### Results for lutetium-doped crystals: distance to the site's neighbours, change in volume per atom and maximum gap near the Fermi level

The table covers 15 lutetium-doped crystals. Its columns give the distance to the site's neighbours, change in volume per atom and maximum gap near the Fermi level. Every value comes from a calculation with PBEsol in VASP 6.6.1.

| crystal | crystal structure | defect | mean distance to neighbours (Å) | change in volume (%) | max. gap near the Fermi level (eV) |
|---|---|---|---|---|---|
| CaPdF6 | R-3 | Lu-doped, cell of 32 atoms | 2.14 | 1.1 | 1.30 |
| Al2O3 | R-3c | Lu-doped, cell of 40 atoms | 2.15 | 3.4 | 5.38 |
| Ba2HfO4 | I4/mmm | Lu-doped, cell of 35 atoms | 2.16 | 1.1 | 3.33 |
| MgO | rock salt | Lu-doped, cell of 54 atoms | 2.18 | 3.6 | 4.28 |
| YbH2 | Pnma | Lu-doped, cell of 48 atoms | 2.19 | −1.1 | 2.27 |
| ScAl3O6 | R3 | Lu-doped, cell of 40 atoms | 2.20 | 0.9 | 4.98 |
| Sc2Si2O7 | C2/m | Lu-doped, cell of 33 atoms | 2.23 | 1.3 | 4.47 |
| In2O3 | R-3c | Lu-doped, cell of 30 atoms | 2.23 | 0.6 | 1.30 |
| SrAgSF | P4/nmm | Lu-doped, cell of 32 atoms | 2.23 | −1.5 | 1.16 |
| BaSr3F8 | Pm-3m | Lu-doped, cell of 24 atoms | 2.27 | −1.6 | 5.88 |
| SrCaF4 | R-3m | Lu-doped, cell of 24 atoms | 2.28 | 1.8 | 6.16 |
| YNbO4 | P2/c | Lu-doped, cell of 24 atoms | 2.30 | −1.2 | 3.38 |
| La2TaNbO8 | P2 | Lu-doped, cell of 24 atoms | 2.38 | −3.3 | 3.50 |
| CdSe | wurtzite | Lu-doped, cell of 36 atoms | 2.67 | 1.6 | 0.64 |
| Ba2ZrSnO6 | P4/mmm | Lu-doped, cell of 30 atoms | 2.83 | 1.3 | 1.85 |

The table shows no clear relation between the distance to the site's neighbours and the change in volume per atom. With 2.18 Å and 2.19 Å, the distance to the site's neighbours of Lu-doped MgO and Lu-doped YbH2 is nearly the same. The change in volume per atom of Lu-doped MgO is 3.6 %, that of Lu-doped YbH2 is −1.1 %.